Listed below are 9 crystals that contain silver together with their formation energy, density and volume per atom, as obtained from calculations with PBEsol in GPAW. The mean atomic mass is obtained from the formula of each compound and is therefore not an outcome of the calculations.

| crystal | mean atomic mass (u) | formation energy (eV/atom) | density (g/cm³) | volume per atom (Å³) |
|---|---|---|---|---|
| Ag3Au3Bi2 (Pmm2) | 167 | 0.1396 | 13.5 | 20.444 |
| Ag2AuSn (Ama2) | 133 | -0.0765 | 12.0 | 18.309 |
| MgAg7 (P-6m2) | 97 | -0.0878 | 9.6 | 16.792 |
| InAg (P4/mmm) | 111 | 0.0000 | 9.4 | 19.674 |
| AgRu3Si2 (P6/mmm) | 78 | 0.1559 | 8.4 | 15.342 |
| AgF (rock salt) | 63 | -0.8197 | 7.2 | 14.606 |
| Ag3PO4 (P-43n) | 52 | -1.0195 | 6.5 | 13.402 |
| Li2Ag2TeSe (P4mm) | 73 | -0.5697 | 6.1 | 19.708 |
| NaSc2AgSe4 (P4/mmm) | 67 | -1.1834 | 5.4 | 20.669 |

The density ranges from 5.4 g/cm³ for NaSc2AgSe4 to 13.5 g/cm³ for Ag3Au3Bi2. In general, the mean atomic mass is higher where the density is higher. The trend does not hold for all pairs. The density of AgF is higher than that of Li2Ag2TeSe (7.2 g/cm³ against 6.1 g/cm³), but its mean atomic mass is lower (63 u against 73 u). Li2Ag2TeSe is less dense than AgF even though its atoms are heavier. The reason is that they take up more room, with a volume per atom of 19.708 Å³ against 14.606 Å³.